Values of lattice parameter a and heat capacity at 300 K for crystals of the NiAs type

Calculations with PET-OMAD-S in UPET 0.3.1 gave lattice parameter a and heat capacity at 300 K for 12 crystals of the NiAs type. The table collects the results. The mean atomic mass is taken from the formula, not from the calculations.

\begin{tabular}{lrrr}
\hline
crystal & a (Å) & mean atomic mass (u) & isobaric heat capacity at 300 K (J/(K·mol of atoms)) \\
\hline
NbC & 3.07 & 52.46 & 18.45 \\
NbN & 2.96 & 53.46 & 18.86 \\
MoP & 3.16 & 63.46 & 22.11 \\
NiAs & 3.61 & 66.81 & 24.10 \\
BaO & 3.76 & 76.66 & 23.93 \\
InAs & 3.95 & 94.87 & 25.30 \\
CdSe & 3.99 & 95.69 & 25.34 \\
TaN & 2.90 & 97.48 & 19.11 \\
PdSb & 4.09 & 114.09 & 24.79 \\
CoBi & 3.97 & 133.96 & 24.50 \\
PtPb & 4.30 & 201.14 & 25.81 \\
PtBi & 4.36 & 202.03 & 24.99 \\
\hline
\end{tabular}

Of the crystals in the table, PtPb has the highest heat capacity at 300 K, at 25.81 J/(K·mol of atoms). The lowest heat capacity at 300 K belongs to NbC, at 18.45 J/(K·mol of atoms). Crystals with a larger lattice parameter a mostly have a higher heat capacity at 300 K as well. The rule has exceptions. The tendency fails for NbC and TaN. The lattice parameter a is 3.07 Å for NbC and 2.90 Å for TaN. The heat capacity at 300 K is 18.45 J/(K·mol of atoms) for NbC and 19.11 J/(K·mol of atoms) for TaN, so that of NbC is lower.